Computed band gap, mean nearest-neighbour distance and density for crystals of space group P6/mmm that contain oxygen

The table lists band gap, mean nearest-neighbour distance and density for 7 crystals of space group P6/mmm that contain oxygen, all calculated with r2SCAN in the unnamed plane-wave code.

```
crystal	band gap (eV)	mean nearest-neighbour distance (Å)	density (g/cm³)
KAl4IO6	2.292	1.999	2.494
WO3	0.971	1.900	6.447
NaBi4IO6	2.457	2.350	5.866
MoO3	0.224	1.896	4.017
ReMoO6	0.000	1.873	5.360
KBi4IO6	2.486	2.353	5.885
KAs4IO6	3.043	2.074	4.138
```

Looking at the band gap alone, the range runs from 0.000 eV for ReMoO6 to 3.043 eV for KAs4IO6. As a rule, a larger mean nearest-neighbour distance goes with a larger band gap in this table. NaBi4IO6 runs against this: its mean nearest-neighbour distance is larger than that of KAs4IO6 (2.350 Å against 2.074 Å), yet its band gap, 2.457 eV, is smaller than the 3.043 eV of KAs4IO6. Taking the 4 crystals that contain iodine as one group, their mean band gap is 2.570 eV, against 0.398 eV for the rest.